For 10 crystals that contain barium, the band gap and mean nearest-neighbour distance given below were calculated with WC using SIESTA.

| crystal | structure | band gap (eV) | mean nearest-neighbour distance (Å) |
|---|---|---|---|
| Ba2TiVO6 | P4/mmm | 0.0 | 2.1257 |
| BaZrSe3 | cubic perovskite | 0.0 | 2.8147 |
| BaLi2Se2 | I4/mmm | 1.6 | 2.7429 |
| BaGe2 | CdI2 type | 0.0 | 2.8505 |
| BaSrO2 | P4/mmm | 2.1 | 2.6677 |
| BaMoO4 | I4_1/a | 3.9 | 1.9395 |
| BaSi2 | P4_332 | 0.0 | 2.7485 |
| Ba2SnO4 | I4/mmm | 2.4 | 2.2374 |
| Ba2BiSbO6 | R-3 | 1.6 | 2.2008 |
| BaCaO4 | Cmmm | 2.5 | 1.8622 |

Comparing any two crystals, the one with the larger band gap usually has the smaller mean nearest-neighbour distance. BaLi2Se2 and Ba2TiVO6 go against this tendency: BaLi2Se2 has the larger band gap (1.6 eV against 0.0 eV), yet its mean nearest-neighbour distance, 2.7429 Å, is larger than that of Ba2TiVO6, 2.1257 Å. Averaged over the 6 crystals that contain oxygen, the band gap is 2.1 eV. For the remaining crystals the mean is 0.4 eV.

With WC, calculated band gaps tend to fall below the measured values.